**Calculated minimum direct gaps of crystals that contain phosphorus**

For 9 crystals that contain phosphorus, the minimum direct gaps listed here come from calculations with HSEsol, carried out in VASP 6.6.1. All values refer to crystal structures that were relaxed beforehand with r2SCAN. The mean atomic mass does not come from the calculations at all but simply from the composition in the formula.

```
crystal           mean atomic mass (u)  minimum direct gap (eV)
In5As4P (R3m)                       90                      0.4
Al4Sb3P (Pmm2)                      63                      1.3
AlGa3P3N (Pmm2)                     43                      1.4
Ga2AsP (P3m1)                       61                      1.6
Al2GaB3P6 (P3m1)                    28                      1.6
GaInP2 (P-4m2)                      62                      1.8
B6AsP5 (Cm)                         25                      1.9
CaBe2P2 (P-3m1)                     24                      2.1
VIn2PO8 (Amm2)                      37                      4.7
```

The largest minimum direct gap in the table belongs to VIn2PO8, at 4.7 eV, while In5As4P sits at the other end with 0.4 eV. As a rule, crystals with a higher mean atomic mass here have a smaller minimum direct gap, though the pattern is not without exceptions. The trend does not always hold. GaInP2 has a higher mean atomic mass than AlGa3P3N (62 u against 43 u), yet its minimum direct gap is larger: 1.8 eV compared with 1.4 eV.